Crystals of space group I4/mmm that contain sulfur: density, maximum zone-centre phonon frequency without LO shift, mean nearest-neighbour distance and minimum optical phonon frequency

The data set covers 6 crystals of space group I4/mmm that contain sulfur. For each of them it gives the density, maximum zone-centre phonon frequency without LO shift, mean nearest-neighbour distance and minimum optical phonon frequency, calculated with PBE using CP2K.

| crystal | density (g/cm³) | max. phonon at Γ, no LO shift (cm⁻¹) | mean nearest-neighbour distance (Å) | min. optical phonon at Γ (cm⁻¹) |
|---|---|---|---|---|
| ScCu2PS2 | 3.945 | 326 | 2.433 | 41.5 |
| Nb2S5 | 2.385 | 501 | 2.333 | -51.5 |
| Y2CuS4 | 4.316 | 470 | 2.460 | -96.4 |
| Ge3Se2S | 5.126 | 168 | 2.756 | -121.5 |
| Ba3Sc2S6 | 3.687 | 403 | 2.667 | 43.9 |
| Zr2Pb3S7 | 5.569 | 371 | 2.634 | -99.8 |

On the whole, density and minimum optical phonon frequency move in opposite directions: where the density is higher, the minimum optical phonon frequency tends to be lower. Against this tendency, ScCu2PS2 has a higher density than Nb2S5 (3.945 g/cm³ against 2.385 g/cm³) but a higher minimum optical phonon frequency (41.5 cm⁻¹ against -51.5 cm⁻¹). At the top end of the density range stands Zr2Pb3S7 with 5.569 g/cm³. The bottom end is Nb2S5 with 2.385 g/cm³.

Phonon frequencies below zero in this table are imaginary frequencies written with a minus sign. They show that the structure is not stable in this form.